The table lists the calculated electron affinity, mean nearest-neighbour distance and ionisation energy of 10 films with (100) faces that contain nitrogen, obtained with PBEsol in the unnamed plane-wave code.

| crystal | crystal structure | film | electron affinity (eV) | mean nearest-neighbour distance (Å) | ionisation energy (eV) |
|---|---|---|---|---|---|
| YSc2InN4(100) | I-4m2 | 9.3 Å | 2.77 | 2.2079 | 3.765 |
| YAl2N3(100) | P2_1/m | 11.1 Å | 2.78 | 1.9515 | 2.895 |
| Hf2N2O(100) | C2/m | 11.1 Å | 3.02 | 2.0742 | 4.796 |
| Mg2SiSnN4(100) | I-4 | 4.7 Å | 3.56 | 1.8976 | 4.437 |
| TaZn2N3(100) | Cmc2_1 | 14.6 Å | 3.59 | 1.9379 | 5.712 |
| GaAlN2(100) | P-4m2 | 14.1 Å | 3.64 | 1.8871 | 5.721 |
| SiGeN2O(100) | P2_1 | 9.6 Å | 3.90 | 1.6824 | 6.793 |
| Zn2GaNO2(100) | Cmc2_1 | 9.6 Å | 4.25 | 1.9104 | 5.723 |
| SiGeSnN4(100) | – | 14 Å, Sn at the surface | 4.87 | 1.8015 | 4.996 |
| YAl4N5(100) | C2/m | 17.4 Å | 5.01 | 1.9874 | 5.103 |

Crystals with a larger electron affinity tend to have a higher ionisation energy. One exception is SiGeSnN4(100), whose electron affinity (4.87 eV) is larger than that of GaAlN2(100) (3.64 eV) while its ionisation energy (4.996 eV) is lower than that of GaAlN2(100) (5.721 eV).

YAl4N5(100) and SiGeN2O(100) also run counter to the trend, with electron affinity values of 5.01 eV and 3.90 eV but ionisation energy values of 5.103 eV and 6.793 eV, respectively, i.e., a larger electron affinity but a lower ionisation energy for YAl4N5(100). YAl4N5(100) has the largest electron affinity in the table (5.01 eV), and YSc2InN4(100) has the smallest electron affinity (2.77 eV).